The table lists lattice parameter c and maximum zone-centre phonon frequency without LO shift for 6 crystals of space group P-3m1 that contain chlorine. All values were calculated with SevenNet-l3i5 in SevenNet 0.13.0.

| crystal | c (Å) | max. phonon at Γ, no LO shift (cm⁻¹) |
|---|---|---|
| Li2AuCl3 | 9.3870 | 355 |
| Rb2ZnPtCl6 | 6.0159 | 264 |
| Rb2ZnCoCl6 | 5.9907 | 259 |
| Rb2ZnCuCl6 | 6.0294 | 234 |
| RbAgCl2 | 7.3571 | 172 |
| KTlCl2 | 7.8597 | 146 |

The lattice parameter c ranges from 5.9907 Å for Rb2ZnCoCl6 to 9.3870 Å for Li2AuCl3. Here the lattice parameter c varies without a clear connection to the maximum zone-centre phonon frequency without LO shift. Mean lattice parameter c: 6.0120 Å for the 3 crystals that contain zinc, 8.2013 Å for the others.